# Computed densities of states near the Fermi level for crystals of space group Immm that contain carbon

Calculated values of densities of states near the Fermi level for 6 crystals of space group Immm that contain carbon are collected in the table. The calculations used r2SCAN in GPAW. The crystal structures were relaxed beforehand with another method, PBEsol. The mean atomic mass needs no calculation of the crystal, since the formula fixes it.

```json
[
  {"crystal": "Sc3CoC4", "DOS within 0.2 eV of the Fermi level (states/eV per atom)": 0.33, "mean atomic mass (u)": 30},
  {"crystal": "Sc3IrC4", "DOS within 0.2 eV of the Fermi level (states/eV per atom)": 0.28, "mean atomic mass (u)": 47},
  {"crystal": "TaNb2C3", "DOS within 0.2 eV of the Fermi level (states/eV per atom)": 0.31, "mean atomic mass (u)": 67},
  {"crystal": "HfTa2V2C5", "DOS within 0.2 eV of the Fermi level (states/eV per atom)": 0.35, "mean atomic mass (u)": 70},
  {"crystal": "Ta2VC3", "DOS within 0.2 eV of the Fermi level (states/eV per atom)": 0.41, "mean atomic mass (u)": 75},
  {"crystal": "Ta2NbC3", "DOS within 0.2 eV of the Fermi level (states/eV per atom)": 0.30, "mean atomic mass (u)": 82}
]
```

The density of states near the Fermi level does not follow the mean atomic mass in any clear way across these crystals. With 0.41 states/eV per atom, Ta2VC3 has the highest density of states near the Fermi level in the table, while Sc3IrC4 has the lowest, 0.28 states/eV per atom.